## Computed elastic constant C11, Debye temperature and Fermi velocity across crystals that contain tantalum

Here we compare elastic constant C11, Debye temperature and Fermi velocity for 10 crystals that contain tantalum. The values come from calculations with PBEsol, run in VASP.

| crystal | C11 (GPa) | elastic Debye temperature (K) | mean Fermi velocity (×10⁵ m/s) |
|---|---|---|---|
| Ta3In (P4/mmm) | 255.98 | 292.6 | 3.686 |
| TaNb2 (I4/mmm) | 282.16 | 264.3 | 4.948 |
| Ta2Mo (I4/mmm) | 361.87 | 261.5 | 5.074 |
| TaNb (P4/nmm) | 280.64 | 260.5 | 5.240 |
| TiTaW2 (F-43m) | 346.97 | 304.5 | 5.441 |
| TaNbSi2 (P4/mmm) | 254.46 | 369.3 | 5.503 |
| TaRe2 (I4/mmm) | 505.47 | 361.3 | 6.389 |
| TaWC (P3m1) | 543.47 | 459.8 | 6.730 |
| TaMo3 (P4/mmm) | 464.36 | 408.1 | 6.930 |
| TaB2 (P6/mmm) | 630.21 | 655.5 | 8.793 |

In most cases, the elastic constant C11 is higher when the Fermi velocity is higher. This is a tendency, not a law. TaNbSi2 goes against this. Its Fermi velocity is higher than that of TaNb2, 5.503 ×10⁵ m/s against 4.948 ×10⁵ m/s. Yet its elastic constant C11 is lower: 254.46 GPa against 282.16 GPa. At the top of the range is TaB2, with the highest elastic constant C11: 630.21 GPa. At the bottom is TaNbSi2, with 254.46 GPa. The 3 crystals that contain niobium have a mean elastic constant C11 of 272.42 GPa. The others average 444.05 GPa.